This table holds calculated mean nearest-neighbour distances for 18 crystals of the NiAs type. The calculations used PBEsol and were run in the unnamed plane-wave code. The mean atomic mass is not a calculated result. It follows from the formula.

| crystal | mean atomic mass (u) | mean nearest-neighbour distance (Å) |
|---|---|---|
| PtBi | 202 | 2.8055 |
| PtSb | 158 | 2.7500 |
| AuSn | 158 | 2.8157 |
| PtSn | 157 | 2.7314 |
| InAu | 156 | 2.8013 |
| PtAs | 135 | 2.6131 |
| PdTe | 117 | 2.7807 |
| InSn | 117 | 3.0590 |
| TaN | 97 | 2.1963 |
| HfN | 96 | 2.2532 |
| NiSn | 89 | 2.5499 |
| ZnSe | 72 | 2.6445 |
| MoN | 55 | 2.1583 |
| NbN | 53 | 2.2196 |
| AlAs | 51 | 2.6208 |
| GaP | 50 | 2.5543 |
| TiN | 31 | 2.1296 |
| AlP | 29 | 2.5139 |

A higher mean atomic mass tends to go with a larger mean nearest-neighbour distance. This is a tendency, not a strict rule. The tendency does not hold for TaN and AlAs. Here TaN has the higher mean atomic mass, 97 u against 51 u, but a smaller mean nearest-neighbour distance, 2.1963 Å against 2.6208 Å. The mean nearest-neighbour distance grows at each step down the group in the series PtAs 2.6131 Å, PtSb 2.7500 Å, PtBi 2.8055 Å.